The table covers 13 crystals that contain aluminium. Each row gives the density, volume per atom and formation energy as calculated with PET-OMAD-S in UPET.

| crystal | density (g/cm³) | volume per atom (Å³) | formation energy (eV/atom) |
|---|---|---|---|
| Al3Cu2 (P-3m1) | 4.77 | 14.491 | -0.17 |
| Al3GaSb3As (R3m) | 4.48 | 27.370 | -0.17 |
| YScAl2Ga4N8 (I-4m2) | 4.90 | 12.248 | -0.98 |
| AlGa2N3 (P-3m1) | 6.38 | 9.041 | -0.57 |
| ZnAl2Se4 (Ama2) | 4.38 | 23.579 | -0.78 |
| AlGaB2P4 (P3m1) | 3.22 | 15.618 | -0.19 |
| Al2Cu (I4_1/amd) | 4.43 | 14.682 | -0.10 |
| AlGa2P3 (Cm) | 3.55 | 20.227 | -0.46 |
| Al2GaInSbAs3 (Cm) | 4.74 | 25.593 | -0.26 |
| Al5SbAsP3 (R3m) | 3.14 | 22.437 | -0.41 |
| YAl3N4 (Pmmm) | 4.69 | 10.003 | -1.25 |
| AlInTe3 (P6_3/mmc) | 5.65 | 30.822 | -0.17 |
| Al2PN (Cm) | 2.78 | 14.750 | -0.75 |

The density ranges from 2.78 g/cm³ for Al2PN up to 6.38 g/cm³ for AlGa2N3. Sorting by density does not put the volume per atom in any recognizable order. Density is mass per atom over volume per atom. In units of u and Å³, the ratio times 1.6605 is the density in g/cm³. Compare Al3GaSb3As and Al2Cu: almost equal in density (4.48 g/cm³ vs. 4.43 g/cm³), yet the volume per atom differs clearly (27.370 Å³ vs. 14.682 Å³). The mean density is 3.17 g/cm³ among the 4 crystals that contain phosphorus and 4.94 g/cm³ among the others.